### Films that contain oxygen: surface energy and mean nearest-neighbour distance from calculation

Using MACE 0.3.16 at the MACE-MPA-0 level, the surface energy and mean nearest-neighbour distance were worked out for 16 films that contain oxygen, as the table shows.

\begin{tabular}{lrrrr}
\hline
crystal & crystal structure & film & surface energy (J/m²) & mean nearest-neighbour distance (Å) \\
\hline
Hf2CO(10-10) & R-3m & 4.7 Å & 2.3 & 2.11 \\
MgSnO2(010) & P2\_1/m & 5.3 Å & 0.7 & 2.02 \\
SrTiO3(100) & I4/mcm & 11.1 Å & 0.9 & 2.01 \\
LiBiO3(11-20) & R-3c & 8.1 Å & 0.8 & 1.99 \\
Zn3SO2(100) & Imm2 & 3.5 Å & 0.4 & 1.96 \\
Mg3ZnO4(11-20) & P3m1 & 8.2 Å & 1.2 & 1.95 \\
Ga2CO(11-20) & P3m1 & 8.3 Å & 0.8 & 1.94 \\
HfTiO4(010) & P2\_1/c & 9.5 Å & 0.8 & 1.90 \\
Al3Cu2AgO6(100) & C2/m & 19.4 Å & 2.3 & 1.89 \\
TiSnO4(100) & Pmn2\_1 & 4.6 Å & 1.7 & 1.87 \\
Cu2O(111) & Pn-3m & 4.9 Å & 0.8 & 1.85 \\
GeO2(110) & rutile & 6.3 Å & 0.8 & 1.84 \\
Al2O3(0001) & R-3c & 8.8 Å & 1.6 & 1.80 \\
KCaCO3F(11-20) & P-6m2 & 7.7 Å & 0.5 & 1.79 \\
TaSi2BiO8(100) & I-4m2 & 6.9 Å & 0.5 & 1.74 \\
BeO(101) & P4\_2/mnm & 7.0 Å & 1.8 & 1.56 \\
\hline
\end{tabular}

The largest mean nearest-neighbour distance belonged to Hf2CO(10-10) (2.11 Å), the smallest to BeO(101) (1.56 Å). Knowing the surface energy of a crystal here said little about its mean nearest-neighbour distance.